The table lists minimum direct gap and layer spacing for 7 sheets that contain selenium, calculated with PBE+D3 in GPAW.

```
crystal,form,minimum direct gap (eV),layer spacing (Å)
Sb2TeSe2,2 layers,0.47,9.675
InSe,"parallel, Se over Se",1.22,9.124
GaInSeS,3 layers,0.80,8.098
ZnSnSe2,"parallel, Se over Zn",0.83,7.987
Ga2SeS,3 layers,1.47,7.925
SnSe2,2 layers,0.96,6.221
SnSeS,4 layers,0.75,6.104
```

Sb2TeSe2 has the largest layer spacing in the table (9.675 Å), SnSeS the smallest (6.104 Å). No clear connection between layer spacing and minimum direct gap is apparent here. For ZnSnSe2 and Ga2SeS, layer spacing is almost the same (7.987 Å, 7.925 Å), while minimum direct gap is clearly not (0.83 eV, 1.47 eV).